## Computed mean nearest-neighbour distance and maximum zone-centre phonon frequency without LO shift for crystals that contain antimony

Below are calculated values for 12 crystals that contain antimony. The table gives the mean nearest-neighbour distance and maximum zone-centre phonon frequency without LO shift, computed with PBEsol in the unnamed plane-wave code. The mean atomic mass column is not computed. It is fixed by the chemical formula.

```
crystal       structure  mean atomic mass (u)  mean nearest-neighbour distance (Å)  max. phonon at Γ, no LO shift (cm⁻¹)
Ga2SbP             R-3m                    73                               2.6229                                 191.1
Ni4Sn2BiSb       I4/mmm                   100                               2.5812                                 203.6
SrCaSb           I4/mmm                    83                               3.3083                                 213.4
Ni4CuSn2Sb       I4/mmm                    82                               2.4752                                 239.5
Ga2SbAs          Pmn2_1                    84                               2.4951                                 253.7
V6SnSb             Pm-3                    68                               2.4752                                 273.4
Al3Ga2Sb5            C2                    83                               2.6529                                 309.7
InSbS4             Cmmm                    61                               2.5317                                 346.4
Al5In2Sb2As5        R3m                    70                               2.5310                                 354.1
Al2Ga2SbN3         Amm2                    45                               1.9972                                 713.5
Li2NbSbO6           R-3                    32                               1.9695                                 823.4
NbSbO4             Pnna                    46                               1.9433                                 891.4
```

The maximum zone-centre phonon frequency without LO shift is highest for NbSbO4 (891.4 cm⁻¹) and lowest for Ga2SbP (191.1 cm⁻¹). As a tendency, the mean atomic mass is lower in crystals whose maximum zone-centre phonon frequency without LO shift is higher. An exception to the trend: Ga2SbAs has a higher maximum zone-centre phonon frequency without LO shift than Ga2SbP (253.7 cm⁻¹ against 191.1 cm⁻¹), but a higher mean atomic mass (84 u against 73 u).